For 14 aluminium-doped crystals, the distance to the site's neighbours and change in volume per atom were calculated with PET-OMat-S, using UPET 0.3.1, and are collected in the table below.

\begin{tabular}{lrrrr}
\hline
crystal & crystal structure & defect & mean distance to neighbours (Å) & change in volume (\%) \\
\hline
MgCdHgTe3 & P3m1 & Al-doped, cell of 36 atoms & 2.685 & -0.6 \\
Si2N2O & Cmc2\_1 & Al-doped, cell of 30 atoms & 1.823 & 1.4 \\
SiGe & P3m1 & Al-doped, cell of 48 atoms & 2.474 & 0.5 \\
C & diamond & Al-doped, cell of 54 atoms & 1.800 & 3.1 \\
Cu2HgGeS4 & I-42m & Al-doped, +1.5\% biaxial strain in the (001) plane, cell of 32 atoms & 2.333 & -0.6 \\
TiSiO4 & F-43m & Al-doped, cell of 24 atoms & 1.753 & 2.8 \\
MnSe & rock salt & Al-doped, cell of 28 atoms & 2.639 & -0.4 \\
Zn5SeS4 & Cm & Al-doped, cell of 30 atoms & 2.304 & -0.1 \\
Pd & fcc & Al-doped, cell of 27 atoms & 2.749 & -0.5 \\
Si11Ge3 & R3m & Al-doped, cell of 42 atoms & 2.445 & 0.8 \\
Si4Ge & Imm2 & Al-doped, cell of 30 atoms & 2.442 & 0.7 \\
Ge7Sn & P3m1 & Al-doped, cell of 32 atoms & 2.479 & -1.7 \\
LuGa5Co & P4/mmm & Al-doped, cell of 28 atoms & 2.487 & -0.1 \\
AuPtSn2 & P-3m1 & Al-doped, cell of 36 atoms & 2.709 & -1.0 \\
\hline
\end{tabular}

There is a general trend in the table. When the change in volume per atom is larger, the distance to the site's neighbours is in most cases smaller. An exception can be seen in Al-doped Pd and Al-doped Ge7Sn. With a change in volume per atom of -0.5 % against -1.7 %, Al-doped Pd has the larger change in volume per atom, and still its distance to the site's neighbours is larger: 2.749 Å against 2.479 Å for Al-doped Ge7Sn. If we take only the 5 crystals that contain silicon, the mean change in volume per atom is 1.2 %. The crystals outside this group give a mean of -0.2 %. No crystal in the table has a change in volume per atom above that of Al-doped C, which is 3.1 %, and none has one below that of Al-doped Ge7Sn, which is -1.7 %.